# Surface energy and mean nearest-neighbour distance calculated for films that contain germanium

Using UPET with PET-OMat-S, we computed the surface energy and mean nearest-neighbour distance of 10 films that contain germanium, and the table reports the results.

| crystal | crystal structure | film | surface energy (J/m²) | mean nearest-neighbour distance (Å) |
|---|---|---|---|---|
| NbGeSb(100) | P4/nmm | 5.5 Å | 1.4 | 2.74 |
| Co2SiGe(100) | P2_1 | 13.6 Å | 1.4 | 2.33 |
| ZrFe6Ge4(0001) | R-3m | 13.1 Å | 1.3 | 2.51 |
| TiTaSi2Ge2(110) | F222 | 4.2 Å | 1.2 | 2.60 |
| MgScGe2(010) | Amm2 | 4.0 Å | 1.0 | 2.64 |
| GeSnN2(010) | Ima2 | 7.8 Å | 0.9 | 1.93 |
| YAl2Ge2(11-20) | P-3m1 | 8.5 Å | 0.9 | 2.65 |
| Si3Ge2SnC2(11-20) | P3m1 | 7.3 Å | 0.7 | 2.03 |
| GeSe2(110) | I-42d | 12.9 Å | 0.4 | 2.34 |
| Sc2GeTe4(100) | I-4m2 | 5.9 Å | 0.1 | 2.79 |

Within this table, the surface energy and the mean nearest-neighbour distance show no clear relation.